Calculated volume per atom, elastic constant C44 and density of crystals that contain nickel

This entry collects volume per atom, elastic constant C44 and density for 7 crystals that contain nickel. The values come from MEAM calculations carried out in LAMMPS 22 Jul 2025.

```
crystal,volume per atom (Å³),C44 (GPa),density (g/cm³)
CoNi7 (Fm-3m),10.95,129.80,8.9
MnFeCo3Ni3 (P4mm),11.23,93.01,8.6
MnFe2Ni9 (P4/mmm),11.25,103.84,8.5
FeCoNi2 (R3m),11.31,24.23,8.5
FeNi2 (I4/mmm),11.34,82.55,8.5
MnFe2Ni3 (P4/mmm),11.56,75.93,8.2
NiPd (P-3m1),13.12,48.90,10.4
```

The highest elastic constant C44 here belongs to CoNi7 (129.80 GPa), and the lowest to FeCoNi2 (24.23 GPa). The elastic constant C44 and the volume per atom tend to move in opposite directions across the table. MnFe2Ni3 does not follow this pattern: its volume per atom is larger than that of FeCoNi2 (11.56 Å³ against 11.31 Å³), yet its elastic constant C44 is higher (75.93 GPa against 24.23 GPa). The volume per atom of FeCoNi2, 11.31 Å³, is close to that of FeNi2, 11.34 Å³. Their elastic constant C44, however, is quite different, at 24.23 GPa and 82.55 GPa.